Calculated densities of states near the Fermi level of crystals that contain copper

For this exercise I calculated the densities of states near the Fermi level of 7 crystals that contain copper with PBE, running Elk, and collected the results in the table below. The crystal structures come from an earlier relaxation with PBEsol. I did not calculate the mean atomic mass. It comes directly from the chemical formula.

```
crystal    structure  mean atomic mass (u)  DOS within 0.2 eV of the Fermi level (states/eV per atom)
ZrCu       CsCl type                  77.4                                                        1.4
ZrCu            Cmcm                  77.4                                                        0.9
V3InCu3Pd       P4mm                  70.6                                                        0.8
TaCu            Cmcm                 122.2                                                        0.7
CuS         P4_2/mmc                  47.8                                                        0.4
Cu2As         P4/nmm                  67.3                                                        0.3
Al2Cu          P-3m1                  39.2                                                        0.3
```

I see a tendency for mean atomic mass and density of states near the Fermi level to go up together, with some exceptions. Not every pair fits. The density of states near the Fermi level of TaCu is lower than that of ZrCu (CsCl type) (0.7 states/eV per atom against 1.4 states/eV per atom), although the mean atomic mass of TaCu is higher (122.2 u against 77.4 u).